For 16 films with (100) faces, I calculated the band gap, surface energy, electron affinity and mean nearest-neighbour distance with PBE in VASP 6.6.1, and the results are in the table below.

```
crystal          crystal structure    film  band gap (eV)  surface energy (J/m²)  electron affinity (eV)  mean nearest-neighbour distance (Å)
TiO2(100)                     Pbcn   6.9 Å           2.50                   1.06                    5.30                               1.8470
Te5Se(100)                      P2  17.4 Å           0.40                   0.39                    4.59                               2.7493
Al2Ga3AsP4(100)               Imm2   3.9 Å           2.01                   0.60                    3.68                               2.3190
Cs2PdI2F4(100)                C2/m   4.4 Å           0.81                   0.12                    4.51                               2.3618
InB2Sb3(100)                  Imm2   7.9 Å           0.25                   0.49                    4.31                               2.3730
NaCuO2(100)                   C2/m   5.7 Å           0.51                   0.22                    5.09                               1.9763
CdSnO3(100)                   C2/m  17.4 Å           0.74                   0.71                    6.08                               2.0954
ZrO2(100)                   Pca2_1  10.6 Å           3.76                   1.09                    3.32                               2.0252
SiGeO4(100)                   Cmmm  15.3 Å           2.49                   1.02                    5.45                               1.7962
LiAgF2(100)                 Pmn2_1   6.3 Å           1.80                   0.27                    4.52                               1.9154
Ga4InP5(100)                  Imm2   4.0 Å           1.92                   0.53                    3.65                               2.3321
Al4GaP5(100)                 I-4m2   7.8 Å           1.39                   0.86                    4.29                               2.3478
MgCd4TeS4(100)               I-4m2   8.6 Å           1.14                   0.31                    4.13                               2.5226
CO2(100)                  P4_12_12   8.2 Å           5.05                  -0.67                    4.30                               1.3141
Li2CN2(100)                 I4/mmm   3.7 Å           3.53                   0.34                    1.42                               1.5365
HfGeO4(100)                  I-4m2   3.9 Å           3.06                   0.72                    4.77                               1.8785
```

In terms of band gap, the range runs from 0.25 eV for InB2Sb3(100) up to 5.05 eV for CO2(100). On the whole, the mean nearest-neighbour distance falls as the band gap rises in this table. ZrO2(100) doesn't follow this. Its band gap is larger than that of SiGeO4(100) (3.76 eV against 2.49 eV), yet its mean nearest-neighbour distance, 2.0252 Å, is larger than the 1.7962 Å of SiGeO4(100).